## Formation energy, elastic constant C44, longitudinal speed of sound and elastic constant C11 of crystals that contain magnesium

For 11 crystals that contain magnesium, the formation energy, elastic constant C44, longitudinal speed of sound and elastic constant C11 were calculated with MACE-MPA-0 using MACE, and the results are collected in the table below.

```
crystal,formation energy (eV/atom),C44 (GPa),longitudinal speed of sound (km/s),C11 (GPa)
MgSiO3 (R3c),-2.73,120.2,10.12,447
MgTiO3 (cubic perovskite),-2.65,56.7,8.79,318
MgHf2ZnO6 (R3),-3.05,40.9,5.39,272
Mg4TiSiO8 (F-43m),-2.95,98.9,9.01,266
La2MgHfO6 (R3),-3.51,65.9,5.15,246
Mg6TeSeO12 (R-3),-2.19,74.6,7.42,236
Mg2PbS3 (P-3m1),-1.08,41.6,4.91,107
Mg2Zn3Se4S (R3m),-0.96,18.2,4.52,90
MgHg4S5 (I-4m2),-0.39,24.6,3.35,77
Mg2Zn2TeSe3 (R3m),-0.86,15.6,4.08,72
La3Mg (Cu3Au type),-0.02,20.9,2.86,36
```

On balance, a higher formation energy goes with a lower elastic constant C11 in this set. An exception is MgSiO3 compared with La2MgHfO6: although the formation energy of MgSiO3 is higher (-2.73 eV/atom against -3.51 eV/atom), its elastic constant C11 is higher (447 GPa against 246 GPa). In the same way, although the formation energy of MgTiO3 (-2.65 eV/atom) is higher than that of Mg4TiSiO8 (-2.95 eV/atom), the elastic constant C11 of MgTiO3 (318 GPa) is higher than that of Mg4TiSiO8 (266 GPa). In terms of formation energy, La3Mg (-0.02 eV/atom) and La2MgHfO6 (-3.51 eV/atom) mark the two ends of the range.